For 10 crystals that contain indium, the density, volume per atom and minimum direct gap were calculated with LDA, using SIESTA. The values are given in the table below. Unlike the other columns, the mean atomic mass was not calculated but derived from the formula.

| crystal | density (g/cm³) | volume per atom (Å³) | mean atomic mass (u) | minimum direct gap (eV) |
|---|---|---|---|---|
| In3AsP2 (Imm2) | 5.150 | 25.86 | 80.2 | 0.35 |
| AlGaIn4P6 (Cm) | 4.402 | 23.32 | 61.8 | 1.06 |
| In4SeS3 (Pm) | 5.742 | 22.93 | 79.3 | 1.27 |
| GaInN2 (R3m) | 6.663 | 13.24 | 53.1 | 0.40 |
| GaInN2 (Cm) | 6.701 | 13.17 | 53.1 | 0.61 |
| ScInO3 (I4/mcm) | 5.611 | 12.30 | 41.6 | 1.45 |
| YSc2InN4 (P2/m) | 6.007 | 12.08 | 43.7 | 0.63 |
| ScInO3 (R-3c) | 5.791 | 11.92 | 41.6 | 1.94 |
| GaIn3O6 (R3) | 7.219 | 11.73 | 51.0 | 1.49 |
| AlIn2N3 (P-3m1) | 7.517 | 11.00 | 49.8 | 1.42 |

In this set, the volume per atom is largest for In3AsP2 and smallest for AlIn2N3, with values of 25.86 Å³ and 11.00 Å³. For most entries, a higher mean atomic mass is accompanied by a larger volume per atom. An exception is found in GaIn3O6 and ScInO3 (I4/mcm): GaIn3O6 has the higher mean atomic mass of the two (51.0 u against 41.6 u), yet its volume per atom is smaller than that of ScInO3 (I4/mcm) (11.73 Å³ against 12.30 Å³). Taken together, the 4 crystals that contain nitrogen give a mean volume per atom of 12.37 Å³, the remaining ones a mean of 18.01 Å³.